Substitution energy, distance to the site's neighbours and change in volume per atom of phosphorus-doped crystals

For 13 phosphorus-doped crystals, the substitution energy, distance to the site's neighbours and change in volume per atom are given in the following table. The values were obtained from calculations with SevenNet-0 in SevenNet.

\begin{tabular}{lrrrrr}
\hline
crystal & crystal structure & defect & substitution energy (eV) & mean distance to neighbours (Å) & change in volume (\%) \\
\hline
LiO & P6\_3/mmc & P-doped, cell of 32 atoms & 3.3 & 1.68 & 5.424 \\
YScTa2O8 & P2 & P-doped, cell of 24 atoms & 6.7 & 2.29 & 4.269 \\
Cd2SnO4 & Imma & P-doped, cell of 28 atoms & 4.1 & 2.45 & 3.378 \\
CdO & rock salt & P-doped, cell of 32 atoms & 3.1 & 2.54 & 3.135 \\
SiC & I-4m2 & P-doped, +1\% biaxial strain in the (001) plane, cell of 32 atoms & 1.4 & 2.21 & 2.501 \\
ZnSiO3 & Imm2 & P-doped, cell of 50 atoms & 4.7 & 2.23 & 2.138 \\
SiSn5C6 & P31m & P-doped, cell of 36 atoms & -0.4 & 2.43 & 1.787 \\
PtS & P4\_2/mmc & P-doped, −0.75\% biaxial strain in the (001) plane, cell of 32 atoms & -0.2 & 2.29 & 0.160 \\
SiGe & Cm & P-doped, cell of 36 atoms & 0.0 & 2.41 & -0.139 \\
Pb3SeS2 & P-1 & P-doped, cell of 36 atoms & 1.4 & 2.96 & -0.388 \\
TaAs & I4\_1md & P-doped, cell of 36 atoms & -0.8 & 2.55 & -0.534 \\
Si7Ge & R3m & P-doped, cell of 32 atoms & -0.2 & 2.36 & -0.730 \\
Ge & P6\_3/mmc & P-doped, cell of 32 atoms & 0.0 & 2.43 & -0.735 \\
\hline
\end{tabular}

It can be seen that change in volume per atom and substitution energy mostly rise together: the crystals with a larger change in volume per atom usually have a higher substitution energy. Not all crystals follow the trend, as P-doped SiSn5C6 and P-doped Ge show. The change in volume per atom is larger for P-doped SiSn5C6 (1.787 % versus −0.735 %), but the substitution energy of P-doped SiSn5C6, −0.4 eV, is lower than that of P-doped Ge, 0.0 eV. Of all crystals in the table, P-doped YScTa2O8 has the highest substitution energy, 6.7 eV, while P-doped TaAs has the lowest substitution energy, −0.8 eV.